Results for films with (0001) faces: band gap, mean nearest-neighbour distance and surface energy

The following table summarises band gap, mean nearest-neighbour distance and surface energy for 6 films with (0001) faces. The values were computed in SIESTA at the PBE+D3 level.

```json
[
  {"crystal": "SiO2(0001)", "crystal structure": "P3_121", "film": "5.4 Å", "band gap (eV)": 3.4, "mean nearest-neighbour distance (Å)": 1.60, "surface energy (J/m²)": 2.54},
  {"crystal": "GeO2(0001)", "crystal structure": "P3_221", "film": "9.5 Å", "band gap (eV)": 3.1, "mean nearest-neighbour distance (Å)": 1.77, "surface energy (J/m²)": 0.97},
  {"crystal": "ZnSnO3(0001)", "crystal structure": "R-3", "film": "9.5 Å", "band gap (eV)": 1.9, "mean nearest-neighbour distance (Å)": 2.01, "surface energy (J/m²)": 0.88},
  {"crystal": "Sn3N4(0001)", "crystal structure": "P6_3/m", "film": "8.6 Å", "band gap (eV)": 0.0, "mean nearest-neighbour distance (Å)": 2.06, "surface energy (J/m²)": 1.58},
  {"crystal": "In2O3(0001)", "crystal structure": "R-3c", "film": "9.7 Å", "band gap (eV)": 1.4, "mean nearest-neighbour distance (Å)": 2.12, "surface energy (J/m²)": 1.33},
  {"crystal": "La2O3(0001)", "crystal structure": "P-3m1", "film": "6.0 Å", "band gap (eV)": 4.1, "mean nearest-neighbour distance (Å)": 2.44, "surface energy (J/m²)": 1.02}
]
```

Within this set, the mean nearest-neighbour distance cannot be inferred from the band gap, as no clear relation between them is seen.